Calculated density and lattice parameter c of crystals of space group R-3c that contain oxygen

The table lists the density and lattice parameter c of 10 crystals of space group R-3c that contain oxygen. The values were calculated with PBE+D3(BJ) in CP2K.

```
crystal  density (g/cm³)  c (Å)
CuBiO3               7.9  14.90
LiBiO3               7.1  14.31
In2O3                7.0  14.66
LuBO3                6.8  16.20
LaAlO3               6.5  13.12
KBiO3                6.4  14.46
TeO3                 5.9  13.55
ZnCO3                4.3  15.07
Al2O3                3.9  13.01
CaCO3                2.7  16.94
```

These crystals show no clear trend in the lattice parameter c with the density. The 3 crystals that contain bismuth have a mean density of 7.1 g/cm³. The others have a mean of 5.3 g/cm³.